Listed are 11 films that contain hafnium with their ionisation energy and minimum direct gap, each calculated with PBE in CP2K 2026.2.

```
crystal         crystal structure                   film  ionisation energy (eV)  minimum direct gap (eV)
Hf3S2O4(001)                    –  8 Å, S at the surface                     6.8                    2.191
HfSiC2(11-20)                 R3m                  8.3 Å                     3.6                    0.802
SrHfCO(11-20)                 R3m                  5.2 Å                     2.7                    0.520
Sr2HfTiO6(100)               I4/m                 11.3 Å                     6.1                    2.983
ZrHfO4(010)                    Pc                  5.3 Å                     7.4                    3.956
HfGeN2O(010)                   Cc                  9.3 Å                     4.5                    1.675
HfO2(001)                I4_1/amd                  7.8 Å                     6.0                    3.932
Hf2SN2(11-20)            P6_3/mmc                  3.6 Å                     5.9                    1.373
Hf2S3O(001)                  P2_1                 13.1 Å                     5.3                    1.710
Sr2HfO4(010)                 Pbam                 10.3 Å                     4.3                    3.062
HfSiO4(110)              I4_1/amd                  7.0 Å                     8.0                    4.242
```

The ionisation energy ranges from 2.7 eV for SrHfCO(11-20) to 8.0 eV for HfSiO4(110). Where the minimum direct gap is larger, the ionisation energy is mostly higher too. A counterexample is Sr2HfO4(010), whose minimum direct gap of 3.062 eV is larger than the 1.373 eV of Hf2SN2(11-20), while its ionisation energy, 4.3 eV, is lower than the 5.9 eV found for Hf2SN2(11-20).